I calculated the volume per atom and density of 10 crystals that contain zirconium with r2SCAN+rVV10, using VASP, and the values are collected below. The mean atomic mass is taken from the formula and is not an output of the calculations.

```
crystal,structure,volume per atom (Å³),mean atomic mass (u),density (g/cm³)
ZrHfO4,R-3m,10.8,55.62,8.59
Zr2Pd,I4/mmm,19.8,96.29,8.06
ZrWTe4,P2/m,27.7,130.91,7.86
ZrTaSi2,P4/mmm,18.0,82.09,7.56
ZrTaTe4,P2/m,28.9,130.43,7.48
ZrWMo2Te6Se2,Pm,25.7,115.88,7.48
ZrFe2Si2,I4/mmm,13.5,51.82,6.37
BaSrZr2O6,Imm2,14.3,50.34,5.84
ZrBr,R-3m,25.1,85.56,5.65
ZrAl3,Cu3Au type,16.9,43.04,4.22
```

Most crystals with a higher mean atomic mass also have a larger volume per atom. One exception is ZrHfO4: its mean atomic mass is higher than that of ZrAl3 (55.62 u against 43.04 u), yet its volume per atom is smaller (10.8 Å³ against 16.9 Å³). ZrTaTe4 has the largest volume per atom in the table (28.9 Å³), and ZrHfO4 has the smallest volume per atom (10.8 Å³).